### Density, formation energy and volume per atom across crystals of three elements

Here are the density, formation energy and volume per atom of 8 crystals of three elements, as obtained from PBEsol calculations with VASP 6.6.1. The calculations do not produce the mean atomic mass. It is taken from the formula.

\begin{tabular}{lrrrrr}
\hline
crystal & structure & density (g/cm³) & formation energy (eV/atom) & mean atomic mass (u) & volume per atom (Å³) \\
\hline
Li7TiO6 & R3 & 2.6 & -2.1033 & 14 & 8.9 \\
ScNiPt4 & Cmmm & 15.2 & -0.5110 & 147 & 16.1 \\
ZnAg2Sn & Heusler & 9.1 & 0.0870 & 100 & 18.2 \\
TlSnF3 & cubic perovskite & 6.4 & -1.9573 & 76 & 19.9 \\
Al3Sb2As & Cmcm & 5.2 & -0.0712 & 67 & 21.4 \\
BaSrAl8 & P4/mmm & 3.3 & -0.2286 & 44 & 22.4 \\
La2Ga3In9 & Cm & 7.3 & -0.2967 & 109 & 24.6 \\
ZnPdPb8 & P2/c & 11.1 & -0.0263 & 183 & 27.4 \\
\hline
\end{tabular}

The extremes of the density are ScNiPt4 at 15.2 g/cm³ and Li7TiO6 at 2.6 g/cm³. There is a tendency for the density to be higher where the mean atomic mass is higher. La2Ga3In9 has a higher mean atomic mass than ZnAg2Sn (109 u vs. 100 u), yet the density of La2Ga3In9 is lower: 7.3 g/cm³ vs. 9.1 g/cm³. Density is mean atomic mass divided by volume per atom. For La2Ga3In9 the mean atomic mass is higher than for ZnAg2Sn, but the volume per atom is 24.6 Å³ against 18.2 Å³, and that is enough to make La2Ga3In9 the less dense crystal.